**Crystals of space group Amm2 and their band gaps**

We ran MS2 calculations in VASP 6.6.1 on 7 crystals of space group Amm2, and what you see in the table are the resulting band gaps. One thing to keep in mind: the structures were relaxed beforehand with a different method, PBE. You get the mean atomic mass straight from the formula, so it isn't a calculated result.

| crystal | mean atomic mass (u) | band gap (eV) |
|---|---|---|
| Mg14ZrSn | 34.4 | 0.00 |
| TiMoSi4 | 42.7 | 0.00 |
| SrZrO3 | 45.4 | 3.72 |
| PbTiO3 | 60.6 | 2.38 |
| TiPbS3 | 70.2 | 0.85 |
| TiPbSe3 | 98.4 | 0.64 |
| TiPbTe3 | 127.6 | 0.00 |

Take TiPbS3 0.85 eV, TiPbSe3 0.64 eV, TiPbTe3 0.00 eV. Only one element changes, down the group, and the band gap drops step by step. For mean atomic mass and band gap, there's no clear pattern across the table.